Crystals that contain tellurium: calculated maximum atomic spin moments

For 13 crystals that contain tellurium, the table gives the maximum atomic spin moments as we calculate them with r2SCAN, using GPAW. Before these calculations, PBE+D3(BJ) relaxes all crystal structures. Unlike the other columns, the mean atomic mass follows directly from the formula.

| crystal | mean atomic mass (u) | max. spin moment of an atom (μB) |
|---|---|---|
| ReTeSe (P-6m2) | 130.93 | 0.819 |
| VSbTe4 (P-6m2) | 113.85 | 1.272 |
| VInTe4 (P2/m) | 112.69 | 1.551 |
| VWTe2Se2 (P3m1) | 107.99 | 1.022 |
| Re2TeSeS2 (P3m1) | 107.19 | 0.646 |
| VTe2 (CdI2 type) | 102.05 | 1.458 |
| Re2TeS3 (P3m1) | 99.37 | 0.637 |
| ReWTeS3 (P3m1) | 98.97 | 0.594 |
| Cr2SiGeTe6 (R3) | 97.03 | 2.999 |
| CrSiTe3 (R-3) | 92.58 | 2.996 |
| FeTe (P4/nmm) | 91.72 | 2.536 |
| VTeSe (P-6m2) | 85.84 | 1.173 |
| VTeSe (P-3m1) | 85.84 | 1.050 |

The maximum atomic spin moment is largest for Cr2SiGeTe6, at 2.999 μB, and smallest for ReWTeS3, at 0.594 μB. No clear tendency connects mean atomic mass and maximum atomic spin moment in the table. We split the table into the 4 crystals that contain rhenium and the others. The mean maximum atomic spin moment is 0.674 μB for the first group and 1.784 μB for the second.